### Change in volume per atom and maximum gap near the Fermi level for a set of point defects in crystals that contain zinc

The table lists 12 point defects in crystals that contain zinc with their change in volume per atom and maximum gap near the Fermi level. We calculate all values with PBEsol in VASP 6.6.1.

```
crystal     crystal structure                                                               defect  change in volume (%)  max. gap near the Fermi level (eV)
Zn4Se3S                    Cm                                                             16.7% As                -0.316                                 1.0
Zn3SeS2                  Imm2                                           Al-doped, cell of 30 atoms                 1.835                                 1.7
ZnCoO3                    R-3                                           Ga-doped, cell of 40 atoms                -0.360                                 0.5
ZnAl4SnO8                C2/m                                                              6.25% N                -1.169                                 1.4
MgZnS2                  P-4m2  Br-doped, +1.5% biaxial strain in the (001) plane, cell of 32 atoms                 2.002                                 2.4
ZnO                  wurtzite                                           Cl-doped, cell of 36 atoms                 3.739                                 0.7
MgZnTe2                  P3m1                                                             5.56% As                -1.277                                 1.2
ZnS               zinc blende                                           In-doped, cell of 32 atoms                 2.854                                 1.6
MgZnO2                 P4/mmm                                           Sb-doped, cell of 32 atoms                 6.007                                 1.0
Mg3Zn2O5                 Immm                                                               10% As                15.659                                 1.1
Zn2Cd2SeS3                 Pm                                                             16.7% Sb                 4.559                                 0.2
Zn3P2                    Ia-3                                            S-doped, cell of 40 atoms                 0.567                                 0.3
```

The change in volume per atom of Mg3Zn2O5 with 10% As is 15.659 %. This is the largest value here. The smallest value belongs to MgZnTe2 with 5.56% As, at -1.277 %. We find no clear link between the change in volume per atom and the maximum gap near the Fermi level in these crystals.